# Calculated volume per atom and minimum optical phonon frequency for crystals that contain silicon

The volume per atom and minimum optical phonon frequency of 7 crystals that contain silicon follow. They were calculated with SevenNet, using SevenNet-l3i5. The mean atomic mass is not a calculated result. It follows from the formula.

| crystal | structure | volume per atom (Å³) | mean atomic mass (u) | min. optical phonon at Γ (cm⁻¹) |
|---|---|---|---|---|
| Si7Sn5 | P3m1 | 26.38 | 65.85 | 32 |
| HfSi4Ge6Sn | C222 | 23.81 | 70.44 | 51 |
| ZnAg2SiS4 | Pmn2_1 | 21.40 | 54.68 | 32 |
| CaCu2Si2 | I4/mmm | 16.30 | 44.67 | 93 |
| Ni2RuMo3Si3 | P3m1 | 14.99 | 65.62 | -40 |
| TiCo6SiGe5 | P6mm | 12.80 | 60.98 | -54 |
| Li4Ti2SiPbO10 | P-4m2 | 11.68 | 28.82 | -107 |

As a rule, the minimum optical phonon frequency is higher where the volume per atom is larger. The rule is not strict. Not every pair fits. For Si7Sn5 the volume per atom is 26.38 Å³ and the minimum optical phonon frequency is 32 cm⁻¹. For CaCu2Si2 they are 16.30 Å³ and 93 cm⁻¹. The minimum optical phonon frequency of Si7Sn5 is lower, although its volume per atom is larger. The minimum optical phonon frequency ranges from -107 cm⁻¹ for Li4Ti2SiPbO10 to 93 cm⁻¹ for CaCu2Si2. Read the negative entries as imaginary frequencies. They show that the structure is not stable in this form. The calculations describe each crystal but not its preparation. Some of these crystals are purely theoretical.